The table below lists the effective electron mass and band gap of 6 crystals that contain copper, calculated with AM05 in SIESTA 5.4.2. The calculations start from structures previously relaxed with HSE06.

\begin{tabular}{lrr}
\hline
crystal & electron mass (mₑ) & band gap (eV) \\
\hline
CuScO2 (R-3m) & 0.7 & 2.317 \\
GaCuO2 (R-3m) & 0.4 & 0.924 \\
Sr4Cu4Se2SOF4 (I4mm) & 0.3 & 0.749 \\
Sr2Cu2SeSF2 (P4mm) & 0.3 & 1.405 \\
Sr2Cu2SeOF2 (P4mm) & 0.3 & 0.368 \\
GaCdCuS3 (Cc) & 0.1 & 0.514 \\
\hline
\end{tabular}

At 2.317 eV, CuScO2 has the largest band gap in the table, and Sr2Cu2SeOF2, at 0.368 eV, has the smallest. Across the table, the effective electron mass is usually larger where the band gap is larger. Compared with GaCuO2, Sr2Cu2SeSF2 has a larger band gap (1.405 eV versus 0.924 eV) but a smaller effective electron mass (0.3 mₑ versus 0.4 mₑ), contrary to the general pattern. Calculations with AM05 generally underestimate band gaps compared with measurement.